Crystals of space group R3: volume per atom, bulk modulus, Young's modulus and Poisson's ratio

Calculations with PET-OMat-S, carried out in UPET 0.3.1, provide the volume per atom, bulk modulus, Young's modulus and Poisson's ratio of the 14 crystals of space group R3 listed in the table below.

\begin{tabular}{lrrrr}
\hline
crystal & volume per atom (Å³) & bulk modulus (GPa) & Young's modulus (GPa) & Poisson's ratio \\
\hline
AlFe3O6 & 10.1 & 196.8 & 245.14 & 0.292 \\
Ti2ZnNiO6 & 10.5 & 172.4 & 178.93 & 0.327 \\
Li2TaSbO6 & 10.7 & 140.6 & 255.65 & 0.197 \\
ScAl5N6 & 11.2 & 175.5 & 247.94 & 0.265 \\
BaHfAl2O6 & 11.5 & 141.1 & 210.73 & 0.251 \\
Co3IrSi4 & 11.6 & 220.3 & 252.08 & 0.310 \\
Hf3Si3N8 & 11.8 & 160.0 & 202.83 & 0.289 \\
ScTi2BiO6 & 12.0 & 150.9 & 138.08 & 0.347 \\
ZrMn2SnO6 & 12.4 & 159.0 & 184.88 & 0.306 \\
Si3Pb3N8 & 13.2 & 131.8 & 126.90 & 0.340 \\
FeRe3Si4 & 13.3 & 225.6 & 250.46 & 0.315 \\
ScGaBi2O6 & 13.3 & 101.5 & 114.29 & 0.312 \\
Ag6WSiO8 & 16.0 & 47.5 & 31.87 & 0.388 \\
CoAuSn2 & 20.2 & 96.4 & 77.93 & 0.365 \\
\hline
\end{tabular}

Of the crystals in the table, Li2TaSbO6 has the highest Young's modulus (255.65 GPa) and Ag6WSiO8 the lowest (31.87 GPa). A tendency can be observed for the Young's modulus to be lower in crystals whose Poisson's ratio is higher, though not without exceptions. The tendency does not hold for Co3IrSi4 and BaHfAl2O6. The Poisson's ratio is 0.310 for Co3IrSi4 and 0.251 for BaHfAl2O6, but the Young's modulus of Co3IrSi4, 252.08 GPa, is higher than the 210.73 GPa of BaHfAl2O6. A similar Poisson's ratio, 0.315 for FeRe3Si4 and 0.312 for ScGaBi2O6, does not imply a similar Young's modulus: the values are 250.46 GPa and 114.29 GPa. The 3 crystals that contain aluminium have a mean Young's modulus of 234.60 GPa, against 164.90 GPa for the remaining crystals.